I ran PBE+D4 calculations in CP2K 2026.2 for 11 crystals that contain tellurium and collected their band gap and maximum zone-centre phonon frequency without LO shift in the table below.

\begin{tabular}{lrr}
\hline
crystal & band gap (eV) & max. phonon at Γ, no LO shift (cm⁻¹) \\
\hline
HgZnTe2 (P-4m2) & 0.223 & 143 \\
CdTe (wurtzite) & 0.725 & 146 \\
Bi2Sb2Te3Se3 (Pm) & 0.000 & 178 \\
InTe (P-6m2) & 0.193 & 204 \\
InTe (R3m) & 0.249 & 205 \\
As2Te2Se (R-3m) & 0.283 & 221 \\
GaInTeSe (R3m) & 0.274 & 259 \\
GaTe (P-6m2) & 0.194 & 328 \\
CaCuTeO (Pmmm) & 0.000 & 383 \\
Al4TeSe2S (P3m1) & 0.637 & 464 \\
In2TeC (R3m) & 0.000 & 484 \\
\hline
\end{tabular}

The band gap and the maximum zone-centre phonon frequency without LO shift do not appear to be related in any clear way here.

With PBE+D4, calculated band gaps tend to come out smaller than measured band gaps.